# The outward shift of the neighbours, maximum shift of a host atom and defect formation energy of point defects in crystals that contain cadmium

Calculated outward shift of the neighbours, maximum shift of a host atom and defect formation energy are given for 9 point defects in crystals that contain cadmium. The calculations were done with MACE-MPA-0 in MACE 0.3.16.

| crystal | crystal structure | defect | mean outward shift of neighbours (Å) | max. shift of a host atom (Å) | defect formation energy (eV) |
|---|---|---|---|---|---|
| Cd4SiGeO8 | P2/m | Si-on-Cd antisite (site 1 of 2), cell of 28 atoms | -0.23 | 0.803 | -1.283 |
| ZnCd3Se4 | P-43m | Zn-on-Cd antisite, cell of 32 atoms | -0.16 | 0.162 | -0.103 |
| Cd5SeS4 | R3m | Cd vacancy (site 4 of 5), cell of 29 atoms | -0.13 | 0.208 | 2.917 |
| CdSnTeSe | R3m | Sn-on-Te antisite, cell of 28 atoms | -0.05 | 0.204 | 1.136 |
| Cd6SnO8 | Fm-3m | O vacancy (5-fold site), cell of 29 atoms | 0.05 | 0.059 | 3.637 |
| Cr2CdSe4 | spinel | Cr vacancy, cell of 27 atoms | 0.07 | 0.113 | 2.706 |
| Zn2CdO3 | P6_3mc | Cd vacancy, cell of 35 atoms | 0.09 | 0.360 | 3.878 |
| Be3CdSe3S | R3m | Se-on-S antisite, cell of 32 atoms | 0.10 | 0.096 | 0.366 |
| Mg5CdO6 | C2/m | Mg vacancy (site 2 of 3), cell of 23 atoms | 0.16 | 0.166 | 6.452 |

The defect formation energy ranges from -1.283 eV for the Si-on-Cd antisite in Cd4SiGeO8 to 6.452 eV for the Mg vacancy in Mg5CdO6. When the crystals are compared, a higher defect formation energy is usually matched by a larger outward shift of the neighbours. The Cd vacancy in Cd5SeS4 is an exception. Its defect formation energy is higher than that of the Se-on-S antisite in Be3CdSe3S (2.917 eV against 0.366 eV). Yet its outward shift of the neighbours, -0.13 Å, is smaller than that of the Se-on-S antisite in Be3CdSe3S, 0.10 Å.